Crystals of space group R-3c that contain oxygen: calculated elastic constant C11 and lattice parameter c

The table below lists the elastic constant C11 and lattice parameter c of 9 crystals of space group R-3c that contain oxygen, calculated with PBEsol in VASP.

| crystal | C11 (GPa) | c (Å) |
|---|---|---|
| SO3 | 395.9 | 11.362 |
| Rh2O3 | 386.6 | 13.819 |
| Sc2O3 | 324.9 | 14.153 |
| LiBiO3 | 206.4 | 14.225 |
| NbCuO3 | 348.7 | 14.260 |
| ZnGeO3 | 238.6 | 14.281 |
| MgCO3 | 257.6 | 14.883 |
| LuBO3 | 294.8 | 16.080 |
| AgNO3 | 72.7 | 16.985 |

The lattice parameter c tends to be smaller where the elastic constant C11 is higher, although the trend is not strict. One departure from the trend involves LuBO3 and LiBiO3: LuBO3 has the higher elastic constant C11 of the two (294.8 GPa versus 206.4 GPa) but the larger lattice parameter c (16.080 Å versus 14.225 Å).